# A table of density of states near the Fermi level and substitution energy for scandium-doped crystals

The table below lists the density of states near the Fermi level and substitution energy of 13 scandium-doped crystals, calculated with PBE in VASP.

```
crystal,crystal structure,defect,DOS within 0.4 eV of the Fermi level (states/eV per atom),substitution energy (eV)
TaSi3C4,P3m1,"Sc-doped, cell of 32 atoms",0.2,-0.4
CaIn2,P6_3/mmc,"Sc-doped, cell of 36 atoms",0.3,0.8
HfTiSi4,C2/m,"Sc-doped, cell of 36 atoms",0.3,-0.1
Zr4CN3,R-3m,"Sc-doped, cell of 32 atoms",0.3,0.0
HfTaNbC3,P-3m1,"Sc-doped, cell of 36 atoms",0.3,0.7
HfN,rock salt,"Sc-doped, cell of 32 atoms",0.3,-0.8
HfTi2WO8,Cmm2,"Sc-doped, cell of 24 atoms",0.3,-1.6
TiTaAl4,Amm2,"Sc-doped, cell of 36 atoms",0.4,-0.7
Cs2BaHfS4,P-3m1,"Sc-doped, cell of 32 atoms",0.6,-2.1
Y5Ir3,P4/ncc,"Sc-doped, cell of 32 atoms",0.7,-0.3
LaTe,rock salt,"Sc-doped, cell of 32 atoms",0.7,1.4
Ti,Cmmm,"Sc-doped, +3% biaxial strain in the (10-10) plane, cell of 36 atoms",1.2,0.1
Nb,bcc,"Sc-doped, cell of 32 atoms",1.4,0.6
```

Knowing the substitution energy of a crystal here tells you little about its density of states near the Fermi level. Mean substitution energy: -0.8 eV for the 5 crystals that contain hafnium, 0.2 eV for all others. The substitution energy ranges from -2.1 eV for Sc-doped Cs2BaHfS4 up to 1.4 eV for Sc-doped LaTe. The defect energies are for neutral defects, with atoms exchanged with the pure elements.